Computed density and mean nearest-neighbour distance across crystals that contain vanadium

This section collects density and mean nearest-neighbour distance for 15 crystals that contain vanadium. The values are results of PET-OMat-S calculations carried out with UPET.

```
crystal          structure  density (g/cm³)  mean nearest-neighbour distance (Å)
Li2TaVO6                R3             5.52                               1.8796
Ti2NbVO8              Pmmm             4.56                               1.9864
HfNbVO6                 Cm             6.01                               2.0032
VSbC2               P6_3mc             5.70                               2.0323
HfVRuN3               I4mm             9.90                               2.0532
TaVN2                 Amm2            10.95                               2.1197
Nb3VN4                Imm2             7.60                               2.1740
TaNb2VN4              P3m1             9.37                               2.1886
Zr2VN3               P-3m1             6.88                               2.2080
ZrTiV2Co4Si4            Pm             6.26                               2.3725
V6SiGe                Pm-3             6.36                               2.3961
V2Ni          antifluorite             6.12                               2.4182
HfV3Si8               Amm2             5.54                               2.4692
TaVMoSi6                P2             6.68                               2.5213
TaVSi4                F222             6.86                               2.5225
```

The largest mean nearest-neighbour distance in the table belongs to TaVSi4, at 2.5225 Å, and the smallest to Li2TaVO6, at 1.8796 Å. The density does not follow the mean nearest-neighbour distance in any evident way for this set of crystals. VSbC2 and HfVRuN3 have nearly the same mean nearest-neighbour distance (2.0323 Å and 2.0532 Å), but their density differs clearly: 5.70 g/cm³ against 9.90 g/cm³.